## Ionisation energy and band gap of films with (100) faces

The table lists the ionisation energy and band gap of 11 films with (100) faces. All values were calculated with PBEsol in Quantum ESPRESSO.

| crystal | crystal structure | film | ionisation energy (eV) | band gap (eV) |
|---|---|---|---|---|
| SiO2(100) | P4_32_12 | 7.5 Å | 8.06 | 5.7 |
| LiTaO3(100) | Cmcm | 9.9 Å | 7.67 | 3.4 |
| HfSiO4(100) | P4/nbm | 10.1 Å | 7.52 | 4.0 |
| HfNbNO3(100) | P2_1 | 5.0 Å | 6.97 | 2.3 |
| ZnCd2SeS2(100) | Imm2 | 8.1 Å | 5.92 | 1.7 |
| Zn2HgSeS2(100) | Imm2 | 3.9 Å | 5.80 | 2.0 |
| GaB2N3(100) | Imm2 | 4.1 Å | 5.69 | 1.0 |
| Ga2PN(100) | Pmn2_1 | 7.0 Å | 5.62 | 1.9 |
| Sc2GeTe2Se2(100) | Imm2 | 5.6 Å | 4.72 | 0.5 |
| AlGaInSb3(100) | Imm2 | 8.9 Å | 4.62 | 0.6 |
| Sc3In2N5(100) | C2/m | 9.3 Å | 3.71 | 0.1 |

The band gap is largest for SiO2(100), with 5.7 eV. It is smallest for Sc3In2N5(100), with 0.1 eV. Where the band gap is larger, the ionisation energy is mostly higher too. HfSiO4(100) has a larger band gap than LiTaO3(100), at 4.0 eV against 3.4 eV. Yet its ionisation energy is lower, at 7.52 eV against 7.67 eV. Averaged over the 4 crystals that contain oxygen, the band gap is 3.9 eV. Averaged over all others, it is 1.1 eV.